Here we give the volume per atom and minimum optical phonon frequency for 7 crystals of two elements. These are calculated values, obtained with HSE06 in the unnamed code.

```
crystal          volume per atom (Å³)  min. optical phonon at Γ (cm⁻¹)
Ti5Ni3 (P4/mmm)                  14.2                            69.00
V7Mn (I4/mmm)                    12.6                           110.57
In2O3 (C2/m)                     13.2                            41.94
Cu3Sn (Pmmn)                     14.4                            89.10
Ag3Pd (I4/mmm)                   16.9                           114.64
V3W (Fm-3m)                      13.7                           200.38
HfSe2 (Pca2_1)                   22.9                            61.82
```

Set against the minimum optical phonon frequency, the volume per atom of these crystals shows no evident trend. V3W has the highest minimum optical phonon frequency in the set, at 200.38 cm⁻¹, while the lowest minimum optical phonon frequency belongs to In2O3, at 41.94 cm⁻¹.